**Table of point defects in crystals that contain oxygen: substitution energy and change in volume per atom**

Below, the substitution energy and change in volume per atom of 11 point defects in crystals that contain oxygen are shown. These values were obtained from PBEsol calculations in the unnamed code.

| crystal | crystal structure | defect | substitution energy (eV) | change in volume (%) |
|---|---|---|---|---|
| GeO2 | Pbcn | V-doped, cell of 24 atoms | -1.737 | 0.7 |
| ZnNi3O4 | R-3m | Ga-doped, cell of 32 atoms | -1.480 | 1.1 |
| Zn2BiSbO6 | R-3 | F-doped, cell of 30 atoms | 0.117 | 2.1 |
| IrO2 | P4_2/mnm | Pd-doped, cell of 24 atoms | 1.267 | 0.4 |
| Al3GaO6 | Cm | F-doped, cell of 30 atoms | 2.013 | 2.7 |
| SiGe3O8 | C2/m | Ga-doped, cell of 48 atoms | 4.228 | 1.8 |
| Sr3Ti2O7 | I4/mmm | Sb-doped, cell of 48 atoms | 6.283 | 1.2 |
| LiNbO3 | R-3 | P-doped, cell of 40 atoms | 6.580 | 6.6 |
| MgWO4 | P2/c | Ag-doped, cell of 24 atoms | 6.596 | 3.0 |
| SiO2 | P4_2/mnm | Pt-doped, cell of 48 atoms | 7.610 | 2.4 |
| AlAgO2 | R-3m | Hg-doped, cell of 28 atoms | 8.979 | 5.3 |

Of all entries, the change in volume per atom of P-doped LiNbO3 is largest (6.6 %). That of Pd-doped IrO2 is smallest (0.4 %). The change in volume per atom and the substitution energy tend to rise together. A larger change in volume per atom is mostly found with a higher substitution energy. One exception is Ga-doped ZnNi3O4 compared with Pd-doped IrO2: Ga-doped ZnNi3O4 has the larger change in volume per atom of the two (1.1 % against 0.4 %), yet its substitution energy is lower (-1.480 eV against 1.267 eV).